## Formation energy and mean nearest-neighbour distance of crystals that contain tantalum

For 18 crystals that contain tantalum I computed the formation energy and mean nearest-neighbour distance with MACE-MPA-0. The calculations were carried out in MACE 0.3.16, and the table summarizes the results.

| crystal | formation energy (eV/atom) | mean nearest-neighbour distance (Å) |
|---|---|---|
| LuSc2TaO7 (C222_1) | -3.52 | 2.04 |
| YTaO4 (C2/m) | -3.37 | 1.99 |
| TaAlO4 (I4_1/a) | -3.04 | 1.84 |
| Ta5N6 (P6_3/mcm) | -1.21 | 2.15 |
| TaNb5N6 (P-6m2) | -1.10 | 2.21 |
| TaNb3P4 (Pmm2) | -0.95 | 2.51 |
| TaNb3As2P2 (Cm) | -0.78 | 2.55 |
| TaNb3P4 (C2/m) | -0.60 | 2.46 |
| HfTaB2 (P4/mmm) | -0.56 | 2.36 |
| TaAs2 (C2/m) | -0.47 | 2.62 |
| HfTaV2Si4 (Pmmm) | -0.27 | 2.54 |
| Ta7Co6 (R-3m) | -0.26 | 2.55 |
| TaAl3Co6Ni2 (Pmm2) | -0.26 | 2.47 |
| Ta12GaGe3 (Fm-3) | -0.19 | 2.62 |
| TaGaNi3Cu3 (Pmmm) | -0.10 | 2.55 |
| TaNbC2 (P-6) | -0.07 | 2.15 |
| Ta2Mo3 (Fmmm) | -0.06 | 2.72 |
| NaMg14Ta (P-6m2) | 0.14 | 3.09 |

The formation energy ranges from -3.52 eV/atom for LuSc2TaO7 to 0.14 eV/atom for NaMg14Ta. Crystals with a higher formation energy tend to have a larger mean nearest-neighbour distance as well, although the trend is not strict. I find a departure from this tendency in TaNbC2 and TaNb3As2P2. The formation energy is -0.07 eV/atom for TaNbC2 and -0.78 eV/atom for TaNb3As2P2, so it is higher for TaNbC2, yet the mean nearest-neighbour distance of TaNbC2, 2.15 Å, is smaller than the 2.55 Å of TaNb3As2P2. Of the crystals in the table, 3 contain oxygen. Their formation energy averages -3.31 eV/atom, against -0.45 eV/atom for all others.